# Data brief: density, volume per atom and formation energy of crystals of space group C2/m

For 11 crystals of space group C2/m, the density, volume per atom and formation energy were calculated with rev-vdW-DF2 using VASP. The results are tabulated below.

| crystal | density (g/cm³) | volume per atom (Å³) | formation energy (eV/atom) |
|---|---|---|---|
| HgSbAs | 8.079 | 27.2 | 0.105 |
| Sb2AsSe2 | 6.029 | 26.2 | -0.175 |
| GaTlBr2Cl2 | 5.158 | 27.1 | -1.058 |
| NiPbI4 | 6.090 | 35.2 | -0.606 |
| Bi4Te3Se3 | 7.478 | 32.3 | -0.285 |
| Tl2SnTe3 | 7.090 | 35.5 | -0.201 |
| TiSn2Se6 | 5.676 | 24.7 | -0.559 |
| TiSn2S6 | 4.028 | 21.9 | -0.775 |
| TaTe2 | 9.156 | 26.4 | -0.349 |
| CoAuSb4 | 9.001 | 22.8 | 0.120 |
| MnPO3 | 3.734 | 11.9 | -1.712 |

TaTe2 had the highest density, at 9.156 g/cm³, and MnPO3 the lowest, at 3.734 g/cm³. Where the density was higher, the formation energy was usually higher too. TaTe2 and Sb2AsSe2 went against this tendency. TaTe2 had the higher density (9.156 g/cm³ against 6.029 g/cm³), yet its formation energy (-0.349 eV/atom) was lower than that of Sb2AsSe2 (-0.175 eV/atom). For the 3 entries that contain tellurium, the mean density came to 7.908 g/cm³. For the others it came to 5.974 g/cm³.